## Maximum atomic spin moment and density of states near the Fermi level for a set of crystals that contain dysprosium

The following table summarises the maximum atomic spin moment and density of states near the Fermi level of 11 crystals that contain dysprosium, each calculated with PBEsol as implemented in VASP.

```
crystal,max. spin moment of an atom (μB),DOS within 0.2 eV of the Fermi level (states/eV per atom)
ThDy (CsCl type),4.61,4.043
Dy2O3 (P-3m1),4.83,2.285
DyAuGe (P6_3mc),4.64,2.227
DyRh3C (Pm-3m),4.76,1.944
CeDyFe2Si2 (P4mm),4.70,1.757
DyFePt4 (P-6m2),4.57,1.692
DyFePd4 (P-6m2),4.58,1.676
DyZnPO (R-3m),4.75,1.632
DyYN2 (P4/mmm),4.86,1.350
DyIn5Rh (P4/mmm),4.55,1.037
DyGa5Co (P4/mmm),4.64,0.964
```

At the two ends of the range in density of states near the Fermi level are ThDy, with 4.043 states/eV per atom, and DyGa5Co, with 0.964 states/eV per atom. In this table, the maximum atomic spin moment and the density of states near the Fermi level show no clear relation to each other.